**Calculated volume per atom and density for crystals that contain indium**

We calculate the volume per atom and density of 15 crystals that contain indium with PET-OMat-S, running UPET, and collect the results in this table. The mean atomic mass does not come from the calculations. It follows directly from the formula.

| crystal | volume per atom (Å³) | density (g/cm³) | mean atomic mass (u) |
|---|---|---|---|
| Al3InP4 (Amm2) | 22.14 | 3.00 | 40 |
| InB2PN2 (Cm) | 15.57 | 3.47 | 33 |
| InCl (rock salt) | 33.79 | 3.69 | 75 |
| Al3InSb4 (Amm2) | 31.70 | 4.47 | 85 |
| InB3N4 (Pm) | 8.87 | 4.76 | 25 |
| AlIn2Sb3 (Cm) | 34.30 | 5.02 | 104 |
| ScInN2 (Pmc2_1) | 15.31 | 5.09 | 47 |
| In5As4P (Imm2) | 28.99 | 5.18 | 90 |
| In2TeS (Pmn2_1) | 31.14 | 5.19 | 97 |
| GaInSe2 (I4/mcm) | 26.81 | 5.30 | 86 |
| ZnAlInO4 (Imma) | 11.50 | 5.60 | 39 |
| In4PN3 (Pm) | 18.38 | 6.01 | 67 |
| InAlN2 (Pm) | 10.79 | 6.53 | 42 |
| GaInO3 (R-3) | 11.62 | 6.64 | 47 |
| AlInAu2Sb4 (P222) | 24.66 | 8.61 | 128 |

The table's largest volume per atom belongs to AlIn2Sb3 (34.30 Å³), its smallest to InB3N4 (8.87 Å³). Crystals with a larger volume per atom mostly have a higher mean atomic mass as well. The tendency does not hold for InCl and AlInAu2Sb4. Although InCl has a larger volume per atom (33.79 Å³, against 24.66 Å³ for AlInAu2Sb4), its mean atomic mass of 75 u is lower than the 128 u of AlInAu2Sb4. The 5 crystals that contain nitrogen have a mean volume per atom of 13.78 Å³. The others average 25.66 Å³.